For 18 crystals that contain iodine, the table gives the formation energy and band gap as calculated with LDA in GPAW 26.7.0.

```
crystal             structure  formation energy (eV/atom)  band gap (eV)
Ba4ICl7                    Pm                       -2.73            3.9
K4IBrCl2                 P2/c                       -2.00            3.9
Ca2AsI                   R-3m                       -1.61            1.2
Cs2Ge2I3Br3                Cm                       -1.29            0.2
Pb4ICl7                    Pm                       -1.28            2.9
Cs2GePbI6              Pmc2_1                       -1.26            2.0
ScAgI4                   P2/m                       -1.23            0.6
CsTlI3       cubic perovskite                       -1.17            0.0
RbNaPb2I6              P4/mmm                       -1.06            0.9
Na3HI2                 P4/mmm                       -1.00            3.6
HfPI                     P3m1                       -0.96            1.3
NaPbI3       cubic perovskite                       -0.94            0.9
ZnCd2I6                 P-3m1                       -0.86            1.6
SrPbPI                   Pmm2                       -0.68            0.0
Cs2FeAsI                 Ima2                       -0.49            0.0
Hg2AsI                    R3m                       -0.18            0.0
Be2BiI                   P3m1                        0.15            0.0
WAsI                    P-6m2                        0.24            0.0
```

Splitting the table, the 3 crystals that contain chlorine give a mean band gap of 3.6 eV and the remaining ones 0.8 eV. A larger band gap mostly goes with a lower formation energy in this table. Compare Na3HI2 with Cs2Ge2I3Br3. The band gap of Na3HI2 is larger (3.6 eV against 0.2 eV), while its formation energy is higher (-1.00 eV/atom against -1.29 eV/atom). Another case to look at is ZnCd2I6 compared with ScAgI4. Although ZnCd2I6 has the larger band gap of the two, at 1.6 eV against 0.6 eV, its formation energy is higher: -0.86 eV/atom for ZnCd2I6, -1.23 eV/atom for ScAgI4.